## Crystals that contain vanadium: densities of states near the Fermi level from calculation

We calculated the densities of states near the Fermi level of 13 crystals that contain vanadium using LAK as implemented in VASP 6.6.1. The table below collects the values. The structures used here had first been relaxed with PBEsol. The column of mean atomic masses derived from the formulas, not from the calculations.

```
crystal,mean atomic mass (u),DOS within 0.2 eV of the Fermi level (states/eV per atom)
Ta5VC4 (P-3m1),100,0.6
Hf5VC4 (P-3m1),99,0.3
V2Se5 (I4/mmm),71,0.7
V3Sn (P6_3/mmc),68,1.0
V3Sn (Pm-3n),68,1.1
Hf2V3N5 (R-3m),58,0.6
Ti2Ta2VN5 (I4mm),58,0.5
V3Ge (Pm-3n),56,1.2
Zr5VC4 (P-3m1),56,0.3
BaV2H2 (P-3m1),48,0.8
VCr5C4 (P-3m1),36,0.8
TiVSi4 (Amm2),35,0.4
Ti5VC4 (P-3m1),34,0.4
```

The 5 crystals that contain carbon had a mean density of states near the Fermi level of 0.5 states/eV per atom, the rest one of 0.8 states/eV per atom. The densities of states near the Fermi level did not follow the mean atomic masses in any evident way.